We list 20 crystals of space group Pa-3 in the table below. Each row shows the longitudinal speed of sound, elastic constant C11, heat capacity at 300 K and Grüneisen parameter of one crystal. These values were computed with PET-OMAD-S in UPET.

| crystal | longitudinal speed of sound (km/s) | C11 (GPa) | isobaric heat capacity at 300 K (J/(K·mol of atoms)) | Grüneisen parameter at 300 K |
|---|---|---|---|---|
| PtSb2 | 4.03 | 184 | 24.25 | 1.44 |
| PdSb2 | 4.04 | 149 | 24.40 | 1.69 |
| RhTe2 | 4.37 | 175 | 24.33 | 1.63 |
| RhSe2 | 4.86 | 202 | 24.05 | 1.74 |
| RuS2 | 7.25 | 397 | 21.06 | 1.47 |
| GeO2 | 8.32 | 456 | 17.70 | 1.61 |
| AuSb2 | 3.40 | 121 | 24.67 | 1.55 |
| PtAs2 | 4.80 | 275 | 23.50 | 1.53 |
| OsS2 | 6.16 | 429 | 21.22 | 1.55 |
| CuS2 | 5.38 | 117 | 23.08 | 1.59 |
| NiP2 | 7.38 | 316 | 21.17 | 1.58 |
| RuTe2 | 4.75 | 227 | 23.85 | 1.39 |
| SnO2 | 6.71 | 325 | 19.25 | 1.95 |
| FeS2 | 8.03 | 404 | 20.68 | 1.59 |
| PtP2 | 5.73 | 360 | 21.09 | 1.25 |
| OsTe2 | 4.64 | 261 | 23.95 | 1.38 |
| PdAs2 | 4.93 | 215 | 23.63 | 1.61 |
| OsSe2 | 5.13 | 325 | 23.44 | 1.70 |
| NiAs2 | 5.11 | 215 | 23.35 | 1.31 |
| RuSe2 | 5.79 | 314 | 23.19 | 1.64 |

Where the elastic constant C11 is higher, the heat capacity at 300 K is usually lower. Compare OsTe2 with CuS2. The elastic constant C11 is higher for OsTe2 (261 GPa against 117 GPa). The heat capacity at 300 K is higher for OsTe2 (23.95 J/(K·mol of atoms) against 23.08 J/(K·mol of atoms)). This runs against the tendency. The elastic constant C11 ranges from 117 GPa for CuS2 to 456 GPa for GeO2.